### Minimum direct gaps for crystals that contain oxygen

The table holds calculated minimum direct gaps. It covers 16 crystals that contain oxygen. The method is CAM-B3LYP, and the program is VASP. Geometries were taken from an r2SCAN relaxation done beforehand. The mean atomic mass follows directly from the formula of each crystal.

| crystal | mean atomic mass (u) | minimum direct gap (eV) |
|---|---|---|
| YGaIn2O6 (P-6m2) | 48.43 | 6.38 |
| BaTiO3 (P2_1/m) | 46.64 | 8.97 |
| Ti2N2O (I4/mmm) | 27.95 | 5.02 |
| Zr2N2O (I4/mmm) | 45.29 | 6.10 |
| ZrHf2GeO8 (C2/m) | 54.07 | 7.23 |
| TiSnO3 (P2_1/m) | 42.91 | 6.29 |
| Bi2SeO2 (I4/mmm) | 105.79 | 4.78 |
| PbTiO3 (P2_1/m) | 60.61 | 7.24 |
| HfO2 (Pca2_1) | 70.16 | 9.51 |
| LuGaIn2O6 (P-6m2) | 57.03 | 6.37 |
| ZrHf2TiO8 (C2/m) | 52.01 | 7.27 |
| Hf2N2O (I4/mmm) | 80.20 | 6.38 |
| ScGaIn2O6 (P-6m2) | 44.03 | 6.81 |
| MgO (rock salt) | 20.15 | 9.98 |
| SrTiO3 (P2_1/m) | 36.70 | 9.05 |
| AlGaIn2O6 (P-6m2) | 42.23 | 7.09 |

In this table, mean atomic mass and minimum direct gap show no clear relation. The minimum direct gap ranges from 4.78 eV for Bi2SeO2 to 9.98 eV for MgO.